How crystals of space group P-4m2 that contain carbon compare in lattice parameter c and density

VASP calculations at the TPSS level supplied the lattice parameter c and density of the 9 crystals of space group P-4m2 that contain carbon collected here. One column stands apart: the mean atomic mass follows from the composition, not from the calculations.

\begin{tabular}{lrrr}
\hline
crystal & c (Å) & mean atomic mass (u) & density (g/cm³) \\
\hline
SiC3 & 4.1026 & 16 & 3.3 \\
SiSn2C & 5.6295 & 69 & 5.3 \\
MoSiC2 & 4.8216 & 37 & 5.2 \\
ScInCdC2 & 5.5511 & 59 & 5.6 \\
SnC3 & 4.6991 & 39 & 6.1 \\
ScInHgC2 & 5.6204 & 77 & 7.1 \\
PbC3 & 6.5615 & 61 & 8.3 \\
ScZnInC2 & 5.3474 & 50 & 5.3 \\
ScInSnC2 & 6.0332 & 61 & 4.9 \\
\hline
\end{tabular}

Crystals with a larger lattice parameter c tend to have a higher mean atomic mass as well. One pair that goes against it is PbC3 and ScInHgC2. Although PbC3 has the larger lattice parameter c, 6.5615 Å compared with 5.6204 Å, its mean atomic mass of 61 u is lower than the 77 u of ScInHgC2. The 3 crystals that contain silicon have a mean lattice parameter c of 4.8512 Å, against 5.6354 Å for the rest. SiC3 has the smallest lattice parameter c in the set, 4.1026 Å, while that of PbC3 is the largest, at 6.5615 Å.